The table lists the Poisson's ratio and shear modulus of 14 crystals of three elements, calculated with SevenNet-0 in SevenNet 0.13.0.

| crystal | Poisson's ratio | shear modulus (GPa) |
|---|---|---|
| TiSiO4 (I4_1md) | 0.281 | 128.85 |
| GaAlN2 (P3m1) | 0.282 | 97.13 |
| Al2GaN3 (P3m1) | 0.287 | 96.79 |
| TaMo3C4 (Pm-3m) | 0.423 | 50.10 |
| TaGaO4 (Cmc2_1) | 0.318 | 46.88 |
| Al5Ni4Cu (C2/m) | 0.350 | 44.50 |
| Co3Sn2Te2 (R-3m) | 0.350 | 38.88 |
| Ti2CuMo9 (C2/m) | 0.428 | 32.41 |
| Al2In3P5 (Imm2) | 0.301 | 30.13 |
| MnZn4S5 (P6_3mc) | 0.331 | 24.78 |
| VFeSb (half-Heusler) | 0.434 | 16.52 |
| PrAl2Ag2 (P4/nmm) | 0.408 | 14.10 |
| Nb4S5O5 (P-1) | 0.356 | 11.45 |
| AlInTe3 (P6_3/mmc) | 0.448 | 4.46 |

The highest Poisson's ratio in the table belongs to AlInTe3, at 0.448, and the lowest to TiSiO4, at 0.281. A higher Poisson's ratio mostly goes with a lower shear modulus in this table.

An exception appears when TaMo3C4 is compared with Al2In3P5. With a Poisson's ratio of 0.423 against 0.301, TaMo3C4 has the higher Poisson's ratio, while its shear modulus (50.10 GPa) is higher than that of Al2In3P5 (30.13 GPa). Averaged over the 3 crystals that contain gallium, the Poisson's ratio is 0.296. The remaining crystals average 0.374.